Crystals that contain potassium, band gap, volume per atom, formation energy and density

The table below gives band gap, volume per atom, formation energy and density for 17 crystals that contain potassium, all calculated with PBE using VASP. Keep in mind that some of these crystals exist only on paper. Whether all of them can be made is not something these calculations show.

| crystal | structure | band gap (eV) | volume per atom (Å³) | formation energy (eV/atom) | density (g/cm³) |
|---|---|---|---|---|---|
| K3Ag | Cu3Au type | 0.00 | 48.427 | 0.1043 | 1.93 |
| K5AgTe3 | P-62m | 1.17 | 45.084 | -0.7984 | 2.81 |
| K5Sr2As3 | I4/mmm | 0.20 | 36.871 | -0.5834 | 2.68 |
| Rb3K3Ag2O2 | P4mm | 0.15 | 33.968 | -0.5673 | 3.04 |
| K2Hg3Ge2Se8 | C2 | 1.02 | 31.831 | -0.5076 | 5.07 |
| K3SbS4 | Cmc2_1 | 2.17 | 30.789 | -0.8919 | 2.48 |
| K3Cd2Cl7 | I4/mmm | 2.48 | 30.167 | -1.5333 | 2.71 |
| K2TaNbSe6 | Pmm2 | 0.00 | 29.293 | -0.7967 | 4.68 |
| KNaGeAs2 | Ima2 | 0.70 | 29.256 | -0.3282 | 3.23 |
| KOs2S6 | Fd-3m | 0.00 | 24.112 | -0.0694 | 4.68 |
| KBiO2 | P6_3/mmc | 0.00 | 21.525 | -1.0565 | 5.40 |
| KMg4AsO3 | P-6m2 | 1.26 | 18.143 | -1.6907 | 2.64 |
| RbKNb2O6 | Pma2 | 1.64 | 16.345 | -2.5431 | 4.13 |
| KLaSn2O6 | Pmm2 | 1.14 | 13.885 | -2.1125 | 6.12 |
| KScSn2O6 | P4/mmm | 1.22 | 13.236 | -1.8135 | 5.24 |
| KSrNb2O6 | P4/mmm | 0.00 | 13.209 | -2.7570 | 5.14 |
| KGdMo2O6 | P4/mmm | 0.00 | 12.499 | -2.2458 | 6.43 |

Where the volume per atom is larger, the formation energy is usually higher too. One case against the trend: for K5AgTe3 the volume per atom is 45.084 Å³ and the formation energy is -0.7984 eV/atom, for KOs2S6 the volume per atom is 24.112 Å³ and the formation energy is -0.0694 eV/atom. The larger volume per atom here comes with the lower formation energy.

Of all entries, K3Ag has the largest volume per atom, at 48.427 Å³, and KGdMo2O6 has the smallest, at 12.499 Å³. Mean volume per atom: 42.493 Å³ for the 3 crystals that contain silver, 22.940 Å³ for all others.